### Electron affinity, mean nearest-neighbour distance, ionisation energy and in-plane Young's modulus of single layers

This table contains 10 single layers with their electron affinity, mean nearest-neighbour distance, ionisation energy and in-plane Young's modulus, calculated with PBE in VASP.

```
crystal  electron affinity (eV)  mean nearest-neighbour distance (Å)  ionisation energy (eV)  in-plane Young's modulus (N/m)
GaN                       3.134                               1.8537                     5.3                          110.02
ZnSnO2                    2.743                               2.0814                     5.1                           23.64
SnO2                      5.763                               2.1234                     8.3                          116.30
GeBrN                     4.950                               2.1833                     6.4                          147.55
ZrBrN                     4.655                               2.3614                     6.5                          129.85
PtSeS                     4.446                               2.4536                     5.9                           71.82
AuBr                      3.248                               2.4812                     5.4                            7.16
As                        3.821                               2.4947                     4.6                           31.39
ZnCdBr4                   3.898                               2.6901                     7.2                           24.05
ZnCdI4                    4.049                               2.9140                     6.3                           19.41
```

In most cases, the higher the ionisation energy, the larger the electron affinity. GaN departs from the tendency relative to As: ionisation energy 5.3 eV against 4.6 eV, electron affinity 3.134 eV against 3.821 eV. Its electron affinity is thus smaller although its ionisation energy is higher. Of all entries, SnO2 has the highest ionisation energy, at 8.3 eV, and As the lowest, at 4.6 eV.